### Calculated ionisation energy, minimum direct gap and electron affinity for films with (100) faces that contain sulfur

What this table holds is the ionisation energy, minimum direct gap and electron affinity of 9 films with (100) faces that contain sulfur. None of it is measured: every value comes from LDA calculations run in CP2K. The geometries used here come from an earlier relaxation with r2SCAN.

\begin{tabular}{lrrrrr}
\hline
crystal & crystal structure & film & ionisation energy (eV) & minimum direct gap (eV) & electron affinity (eV) \\
\hline
CsCSN(100) & Pnma & 12.3 Å & 5.511 & 3.9 & 1.6 \\
LaCuSO(100) & P4/nmm & 7.9 Å & 4.167 & 1.8 & 2.5 \\
Zn5SeS4(100) & Imm2 & 5.7 Å & 6.002 & 2.3 & 3.7 \\
Zn5TeS4(100) & I-4m2 & 7.8 Å & 5.185 & 1.4 & 3.8 \\
Zn2CdSeS2(100) & I-4m2 & 5.9 Å & 5.806 & 1.7 & 4.1 \\
ZnCd2Se2S(100) & I-4m2 & 6.3 Å & 5.744 & 1.5 & 4.2 \\
Cd5Se4S(100) & Immm & 3.9 Å & 5.731 & 1.6 & 4.3 \\
InAgS2(100) & Pna2\_1 & 10.5 Å & 5.918 & 0.8 & 5.1 \\
CdAg2SiS4(100) & I-42m & 11.0 Å & 6.224 & 1.2 & 5.2 \\
\hline
\end{tabular}

Of all the crystals here, the electron affinity is largest for CdAg2SiS4(100) (5.2 eV) and smallest for CsCSN(100) (1.6 eV). If you sort by electron affinity, the minimum direct gaps tend to drop as you go, so a larger electron affinity mostly goes with a smaller minimum direct gap. Compare Cd5Se4S(100) with Zn5TeS4(100). The electron affinity is larger for Cd5Se4S(100) (4.3 eV against 3.8 eV), but the minimum direct gap of Cd5Se4S(100) is larger (1.6 eV against 1.4 eV).